Calculations with LDA in Quantum ESPRESSO give the mean nearest-neighbour distance, effective electron mass and density of the 12 crystals of three elements shown in the table.

| crystal | structure | mean nearest-neighbour distance (Å) | electron mass (mₑ) | density (g/cm³) |
|---|---|---|---|---|
| CsLaS2 | R-3m | 3.012 | 0.53 | 4.57 |
| Ba2Cl3F | Pn-3m | 3.012 | 0.46 | 3.95 |
| CdPb2S3 | P-3m1 | 2.802 | 0.26 | 7.57 |
| HfSeS | P3m1 | 2.551 | 0.46 | 7.30 |
| MgHgS2 | P-4m2 | 2.445 | 0.14 | 5.18 |
| Al4As3P | P-43m | 2.397 | 0.30 | 3.47 |
| Ga3As2P | P3m1 | 2.379 | 0.05 | 5.09 |
| ScInN2 | Pmmn | 2.218 | 0.67 | 6.76 |
| ScIn5N6 | P31m | 2.108 | 0.15 | 6.57 |
| CuPN2 | I-42d | 1.744 | 0.43 | 5.51 |
| B2PN | P-4m2 | 1.716 | 0.24 | 3.28 |
| AlB3N4 | P-6m2 | 1.552 | 0.65 | 2.30 |

No clear trend connects the effective electron mass with the density for these crystals. The effective electron mass is largest for ScInN2 and smallest for Ga3As2P, at 0.67 mₑ and 0.05 mₑ respectively.